For 10 films that contain cadmium, surface energy, mean nearest-neighbour distance, ionisation energy and minimum direct gap were computed with VASP at the PBEsol level and are collected below.

| crystal | crystal structure | film | surface energy (J/m²) | mean nearest-neighbour distance (Å) | ionisation energy (eV) | minimum direct gap (eV) |
|---|---|---|---|---|---|---|
| ZnCdO2(11-20) | P3m1 | 8.4 Å | 0.7 | 1.9829 | 5.760 | 0.750 |
| ZnCd2Hg2S5(100) | Imm2 | 8.1 Å | 0.3 | 2.4230 | 5.713 | 1.167 |
| MgCdSeS(11-20) | R3m | 8.3 Å | 0.4 | 2.4630 | 6.096 | 2.129 |
| CdS(110) | zinc blende | 12.4 Å | 0.4 | 2.4849 | 5.988 | 1.473 |
| Cd2HgTeS2(11-20) | P3m1 | 8.6 Å | 0.2 | 2.5305 | 5.544 | 1.138 |
| CdCl2(001) | Pnnm | 9.7 Å | 0.4 | 2.5344 | 7.344 | 2.499 |
| Cd4Te2SeS(11-20) | R3m | 4.4 Å | 0.2 | 2.5958 | 5.591 | 1.978 |
| Na2CdCl4(010) | Pbam | 11.8 Å | 0.2 | 2.6292 | 7.053 | 3.925 |
| CdSb(001) | Pbca | 17.1 Å | 0.3 | 2.7867 | 4.432 | 0.490 |
| CdPb3Te4(100) | C2/m | 21.9 Å | 0.4 | 3.0466 | 4.200 | 0.692 |

Across the set, minimum direct gap spans 0.490 eV (CdSb(001)) to 3.925 eV (Na2CdCl4(010)). A higher ionisation energy mostly goes with a larger minimum direct gap, though not in every case. Compared with Cd4Te2SeS(11-20), ZnCdO2(11-20) has a higher ionisation energy (5.760 eV versus 5.591 eV) and yet a smaller minimum direct gap (0.750 eV versus 1.978 eV).